Calculated ionisation energy, surface energy, minimum direct gap and electron affinity for films with (11-20) faces that contain tellurium

Using VASP with PBEsol, the ionisation energy, surface energy, minimum direct gap and electron affinity were calculated for 11 films with (11-20) faces that contain tellurium. The table below shows what came out.

```
crystal	crystal structure	film	ionisation energy (eV)	surface energy (J/m²)	minimum direct gap (eV)	electron affinity (eV)
GeSnTe2(11-20)	R3m	6.4 Å	4.612	0.43	0.62	4.28
MgCdTeS(11-20)	R3m	6.5 Å	5.731	0.36	1.91	3.82
Zn5Te2Se2S(11-20)	R3m	6.1 Å	5.495	0.35	1.91	3.74
MgZnHgTe3(11-20)	P3m1	6.7 Å	5.274	0.28	1.50	3.77
SnPb4TeSe4(11-20)	R3m	4.3 Å	4.655	0.27	1.31	3.38
MgHgTe2(11-20)	R3m	9.2 Å	5.384	0.26	1.30	4.09
Ge3TeSeS(11-20)	P3m1	7.9 Å	4.763	0.26	0.82	4.08
ZnCdTe2(11-20)	R3m	4.4 Å	5.403	0.24	2.16	3.24
Hg5Te2Se2S(11-20)	R3m	6.6 Å	5.156	0.19	0.72	4.44
AlAgTe2(11-20)	P3m1	4.4 Å	5.602	0.18	2.41	3.34
Zn2Cd2TeS3(11-20)	P3m1	10.1 Å	5.151	0.17	1.17	3.98
```

There is a tendency in the table: where the electron affinity is larger, the minimum direct gap is usually smaller. It is a tendency, not a strict law, so some crystals may not follow it. One exception is given by MgCdTeS(11-20) and SnPb4TeSe4(11-20), with values of electron affinity of 3.82 eV and 3.38 eV and values of minimum direct gap of 1.91 eV and 1.31 eV. Here the crystal with the larger electron affinity, MgCdTeS(11-20), has the larger minimum direct gap. It is instructive to compare SnPb4TeSe4(11-20) with AlAgTe2(11-20). Their electron affinity is almost the same (3.38 eV and 3.34 eV), yet the minimum direct gap is 1.31 eV for SnPb4TeSe4(11-20) and 2.41 eV for AlAgTe2(11-20). The crystal with the largest minimum direct gap is AlAgTe2(11-20) (2.41 eV), and the one with the smallest minimum direct gap is GeSnTe2(11-20) (0.62 eV).